Calculations with HSE03 in VASP supply the band gap, ionisation energy and electron affinity of 10 single layers, and the table collects the results. It should be kept in mind that the geometries come from a prior relaxation with PBE.

| crystal | band gap (eV) | ionisation energy (eV) | electron affinity (eV) |
|---|---|---|---|
| CaMgH4O4 | 4.63 | 5.8 | 1.2 |
| TlF | 4.42 | 6.3 | 1.9 |
| ZnCdCl4 | 5.21 | 8.7 | 3.5 |
| GaP | 1.98 | 5.7 | 3.7 |
| TlH | 0.20 | 4.1 | 3.9 |
| Mo2SeS3 | 1.92 | 6.0 | 4.1 |
| Sb2Se3 | 1.09 | 5.5 | 4.4 |
| HgSnCl4 | 2.61 | 7.4 | 4.7 |
| HfPtSe4 | 0.74 | 5.6 | 4.9 |
| ZrSnS4 | 0.90 | 7.1 | 6.2 |

The table suggests that the band gap follows the ionisation energy in the same direction, so that a higher ionisation energy generally goes along with a larger band gap. Compare ZrSnS4 with CaMgH4O4: ZrSnS4 has the higher ionisation energy, 7.1 eV against 5.8 eV, while its band gap of 0.90 eV is smaller than the 4.63 eV of CaMgH4O4. The ionisation energy ranges from 4.1 eV for TlH up to 8.7 eV for ZnCdCl4, so these two crystals mark the lowest and the highest ionisation energy in the table. A close similarity in ionisation energy does not guarantee one in band gap. CaMgH4O4 (5.8 eV) and GaP (5.7 eV) are a case in point, with a band gap of 4.63 eV and 1.98 eV.